## Point defects in crystals that contain zinc: calculated maximum gap near the Fermi level and maximum atomic spin moment

Listed below are 12 point defects in crystals that contain zinc together with their maximum gap near the Fermi level and maximum atomic spin moment, as calculated with HSE06 using VASP. The crystal structures used in these calculations had previously been relaxed with PBE.

```
crystal      crystal structure                                                               defect  max. gap near the Fermi level (eV)  max. spin moment of an atom (μB)
ZnS                   wurtzite                                                               25% Fe                                 0.5                              3.58
MgZn2CdO4                   Pm                                                               25% Cu                                 2.2                              0.78
Mg3ZnF8                   Pmmm                                           Ag-doped, cell of 36 atoms                                 3.8                              0.69
MgZn3O4                   P3m1                           Zn vacancy (site 2 of 3), cell of 31 atoms                                 1.9                              0.49
Mg2ZnCd3Te6               C222                                                             8.33% Sb                                 1.2                              0.26
ZnSe                  wurtzite   Sb-doped, +2% biaxial strain in the (0001) plane, cell of 36 atoms                                 1.3                              0.24
ZnIn2Se4                   I-4  Zn vacancy, −1% biaxial strain in the (001) plane, cell of 34 atoms                                 1.4                              0.23
Zn2Al3GaO8                R-3m                                  Zn-on-Al antisite, cell of 28 atoms                                 3.8                              0.17
HfZn2O4                 spinel                                            Y-doped, cell of 28 atoms                                 3.5                              0.13
ZnCdTe2                   P3m1                   11.1% Li, −0.5% biaxial strain in the (0001) plane                                 1.3                              0.07
ZnBeSe2                   P3m1                                           Br-doped, cell of 36 atoms                                 2.8                              0.05
ZnGeN2                     R3m                                  Ge-on-Zn antisite, cell of 28 atoms                                 0.4                              0.00
```

The values in the table reveal no clear connection between maximum gap near the Fermi level and maximum atomic spin moment. Among these crystals, ZnS with 25% Fe has the largest maximum atomic spin moment, at 3.58 μB, and the Ge-on-Zn antisite in ZnGeN2 the smallest, at 0.00 μB.